Density and volume per atom for a set of crystals of space group Cmmm that contain oxygen

The table below lists the density and volume per atom of 7 crystals of space group Cmmm that contain oxygen, calculated with PET-OMAD-S in UPET. Unlike the other columns, the mean atomic mass is taken from the formula rather than calculated.

```
crystal	density (g/cm³)	mean atomic mass (u)	volume per atom (Å³)
TiSiO4	4.26	23.32	9.09
Ti3GeO8	4.71	28.69	10.11
Ti4C3O	5.17	30.44	9.77
SiSn3O8	6.45	42.68	10.99
W2SO9	5.74	45.31	13.11
Sr3ZrSn2O9	5.99	49.03	13.60
NbW3O8	9.53	64.37	11.22
```

The largest volume per atom in the table belongs to Sr3ZrSn2O9 (13.60 Å³), the smallest to TiSiO4 (9.09 Å³). Mean atomic mass and volume per atom tend to rise together here, with some exceptions. One exception: Ti4C3O has the higher mean atomic mass (30.44 u against 28.69 u for Ti3GeO8), yet its volume per atom (9.77 Å³) is smaller than that of Ti3GeO8 (10.11 Å³). Splitting the table, the 3 crystals that contain titanium average 9.66 Å³ in volume per atom, while the remaining ones average 12.23 Å³.